## Table of density, formation energy and lattice parameter a for crystals of space group F-43m that contain iridium

The density, formation energy and lattice parameter a given here for 9 crystals of space group F-43m that contain iridium come from PET-MAD-S 1.6 calculations in UPET. The mean atomic mass is not calculated but follows from the formula.

```
crystal   density (g/cm³)  formation energy (eV/atom)  a (Å)  mean atomic mass (u)
TiTaIr4             17.35                     −0.3577  7.256                   166
HfTiIr4             16.95                     −0.6011  7.306                   166
TiNbIr4             15.77                     −0.3594  7.263                   152
ZrTiIr4             15.38                     −0.6159  7.319                   151
MgZrTlIr            11.46                     −0.2307  6.671                   128
TiAlIrW             12.58                     −0.3624  6.197                   113
MgZrInIr             9.72                     −0.4778  6.609                   106
MgZrAlIr             8.28                     −0.6224  6.450                    84
TiCu4Ir             10.98                     −0.2144  6.687                    82
```

The lattice parameter a is largest for ZrTiIr4 and smallest for TiAlIrW, at 7.319 Å and 6.197 Å. A higher density tends to go with a larger lattice parameter a. TiTaIr4 and ZrTiIr4 run against the tendency. TiTaIr4 has the higher density, 17.35 g/cm³ against 15.38 g/cm³, yet the smaller lattice parameter a, 7.256 Å against 7.319 Å. The lattice parameter a averages 7.005 Å among the 6 crystals that contain titanium and 6.577 Å among the others.